Calculated density of states near the Fermi level and change in volume per atom for 17 lead-doped crystals that contain nitrogen are given in the table. The calculations used r2SCAN as implemented in the unnamed plane-wave code.

```
crystal     crystal structure                      defect  DOS within 0.4 eV of the Fermi level (states/eV per atom)  change in volume (%)
ZrTi4N5                  C2/m  Pb-doped, cell of 30 atoms                                                      0.384                  4.75
ZrTi2N3                I4/mmm  Pb-doped, cell of 30 atoms                                                      0.364                  4.63
HfTiN2                   Pmmn  Pb-doped, cell of 32 atoms                                                      0.325                  4.44
HfTi2CN2                 Imm2  Pb-doped, cell of 30 atoms                                                      0.338                  4.09
HfTi5N6                  C2/m  Pb-doped, cell of 36 atoms                                                      0.400                  4.07
Hf3Ti3C2N4                 Cm  Pb-doped, cell of 36 atoms                                                      0.265                  3.71
Zr5HfN6                   P-1  Pb-doped, cell of 24 atoms                                                      0.296                  3.59
Zr2HfTiN4                P2/m  Pb-doped, cell of 32 atoms                                                      0.339                  3.07
HfTi4N4                  I4/m  Pb-doped, cell of 36 atoms                                                      0.460                  2.77
Zr7HfN8                  C2/m  Pb-doped, cell of 32 atoms                                                      0.313                  2.64
Ga4SbAs2N                Pmm2  Pb-doped, cell of 32 atoms                                                      0.084                  2.53
Zr3HfTiN5                 R3m  Pb-doped, cell of 40 atoms                                                      0.315                  2.53
Zr2Hf2TiN5                R3m  Pb-doped, cell of 40 atoms                                                      0.307                  2.50
ZrHf3Mo2N6                 R3  Pb-doped, cell of 48 atoms                                                      0.383                  1.67
In5P3N2                   R3m  Pb-doped, cell of 30 atoms                                                      0.088                  1.29
ZrTiInN                 P-6m2  Pb-doped, cell of 32 atoms                                                      0.514                  0.43
Sc3InN                  Pm-3m  Pb-doped, cell of 35 atoms                                                      0.480                  0.12
```

Pb-doped Ga4SbAs2N shows the lowest density of states near the Fermi level (0.084 states/eV per atom), and Pb-doped ZrTiInN the highest (0.514 states/eV per atom). Within this table, knowing the change in volume per atom of a crystal tells one little about its density of states near the Fermi level. With changes in volume per atom of 2.53 % and 2.50 %, Pb-doped Ga4SbAs2N and Pb-doped Zr2Hf2TiN5 hardly differ in this respect, whereas their densities of states near the Fermi level of 0.084 states/eV per atom and 0.307 states/eV per atom do.